### Density, mean nearest-neighbour distance and formation energy of crystals that contain lutetium

For 12 crystals that contain lutetium, the density, mean nearest-neighbour distance and formation energy were calculated with MACE-MPA-0, using MACE 0.3.16. The values are given in the table below.

| crystal | density (g/cm³) | mean nearest-neighbour distance (Å) | formation energy (eV/atom) |
|---|---|---|---|
| LuAlAu (half-Heusler) | 9.54 | 2.8255 | -0.62 |
| Lu3InN4 (C2/m) | 11.10 | 2.3364 | -1.41 |
| LuHf (WC type) | 11.64 | 3.2702 | 0.09 |
| LuNiC2 (Amm2) | 9.12 | 1.8213 | -0.42 |
| NaLuO2 (I4_1/amd) | 7.34 | 2.2443 | -3.01 |
| LuSc2Al3O9 (Cmmm) | 5.54 | 1.9222 | -3.11 |
| K2LaLuS4 (C2/m) | 3.97 | 2.8672 | -1.89 |
| Lu2YAlO6 (I4/m) | 7.69 | 1.9963 | -3.28 |
| LuRuB4 (Pbam) | 8.95 | 1.9635 | -0.66 |
| LaLuTaAsO8 (Cm) | 7.55 | 1.9590 | -2.86 |
| LaLuGa2O6 (R32) | 7.87 | 2.0477 | -2.80 |
| LaLuO3 (cubic perovskite) | 7.98 | 2.2865 | -3.39 |

Crystals with a higher density mostly have a higher formation energy as well. An exception is found in LaLuO3 and K2LaLuS4: LaLuO3 has the higher density of the two (7.98 g/cm³ against 3.97 g/cm³), yet its formation energy is lower than that of K2LaLuS4 (-3.39 eV/atom against -1.89 eV/atom). LuHf is found to have the highest density in the table (11.64 g/cm³), while K2LaLuS4 has the lowest (3.97 g/cm³). It cannot be concluded from these calculations that all of the crystals listed can be made, since some exist only on paper.